### Table of films that contain sulfur with their band gap, electron affinity and ionisation energy

Here we compare 9 films that contain sulfur by their band gap, electron affinity and ionisation energy. All values come from calculations with r2SCAN+D3(BJ) in VASP 6.6.1. Before these calculations, the crystal structures were relaxed with r2SCAN.

```
crystal	crystal structure	film	band gap (eV)	electron affinity (eV)	ionisation energy (eV)
SnSeS(110)	Imma	10.6 Å	0.85	5.20	6.0
Hg2TeS(11-20)	R3m	8.8 Å	1.00	4.40	5.4
ZnHgSeS(11-20)	R3m	8.1 Å	1.55	4.36	5.9
MgS(10-10)	P6_3mc	3.5 Å	1.58	3.31	4.9
CdHgS2(100)	Pca2_1	3.6 Å	1.72	4.02	5.7
Cd3Se2S(100)	I-4m2	8.6 Å	1.83	4.21	6.0
Zn3TeSeS(100)	Imm2	8.1 Å	2.01	3.53	5.5
Mg3HgSe2S2(11-20)	P3m1	10.4 Å	2.15	3.95	6.1
CaSO4(001)	Cmcm	14.0 Å	6.38	1.09	7.5
```

The smallest electron affinity belongs to CaSO4(001) (1.09 eV), the largest electron affinity to SnSeS(110) (5.20 eV). The electron affinity and the band gap tend to move in opposite directions: a larger electron affinity usually comes with a smaller band gap. Cd3Se2S(100) runs against this tendency: its electron affinity is larger than that of MgS(10-10) (4.21 eV against 3.31 eV), yet its band gap is larger (1.83 eV against 1.58 eV). The mean electron affinity is 4.25 eV among the 5 crystals that contain selenium, compared with 3.21 eV among the others.